Table of isotopically pure lattice thermal conductivity at 300 K, Poisson's ratio and shear modulus for crystals of space group R-3c

This table records the isotopically pure lattice thermal conductivity at 300 K, Poisson's ratio and shear modulus calculated for 6 crystals of space group R-3c. UPET was used with PET-OMat-S throughout.

| crystal | lattice thermal conductivity at 300 K, single isotopes (W/(m K)) | Poisson's ratio | shear modulus (GPa) |
|---|---|---|---|
| Al2Se3 | 4.85 | 0.286 | 37.5 |
| LaAlO3 | 6.89 | 0.237 | 115.2 |
| LuBO3 | 8.31 | 0.303 | 67.8 |
| Al2S3 | 9.14 | 0.274 | 51.2 |
| GaBO3 | 12.63 | 0.270 | 96.3 |
| AlBO3 | 35.56 | 0.240 | 125.7 |

Of the crystals in the table, AlBO3 had the highest shear modulus, at 125.7 GPa, and Al2Se3 the lowest, at 37.5 GPa. Crystals with a higher shear modulus mostly had a lower Poisson's ratio. One counterexample was LuBO3, whose shear modulus of 67.8 GPa was higher than that of Al2Se3, at 37.5 GPa. Its Poisson's ratio, 0.303, was nevertheless higher than the 0.286 found for Al2Se3.